Calculated lattice parameter c, maximum zone-centre phonon frequency without LO shift and mean nearest-neighbour distance for crystals with the rutile structure

This table holds calculated values of lattice parameter c, maximum zone-centre phonon frequency without LO shift and mean nearest-neighbour distance for 6 crystals with the rutile structure. The calculations used vdW-DF-C09 and were run in SIESTA 5.4.2.

```
crystal  c (Å)  max. phonon at Γ, no LO shift (cm⁻¹)  mean nearest-neighbour distance (Å)
SrBr2    4.706                                 168.0                               2.9674
MnBr2    3.913                                 202.6                               2.6256
CrBr2    3.836                                 220.7                               2.5755
FeBr2    3.747                                 212.5                               2.5489
IrO2     3.174                                 764.8                               1.9558
GeO2     2.925                                 810.0                               1.9034
```

The maximum zone-centre phonon frequency without LO shift and the lattice parameter c tend to move in opposite directions. Where the maximum zone-centre phonon frequency without LO shift is higher, the lattice parameter c is mostly smaller. An exception appears between CrBr2 (maximum zone-centre phonon frequency without LO shift 220.7 cm⁻¹, lattice parameter c 3.836 Å) and FeBr2 (maximum zone-centre phonon frequency without LO shift 212.5 cm⁻¹, lattice parameter c 3.747 Å). The maximum zone-centre phonon frequency without LO shift is higher for CrBr2, but its lattice parameter c is larger. The maximum zone-centre phonon frequency without LO shift is highest for GeO2 at 810.0 cm⁻¹ and lowest for SrBr2 at 168.0 cm⁻¹.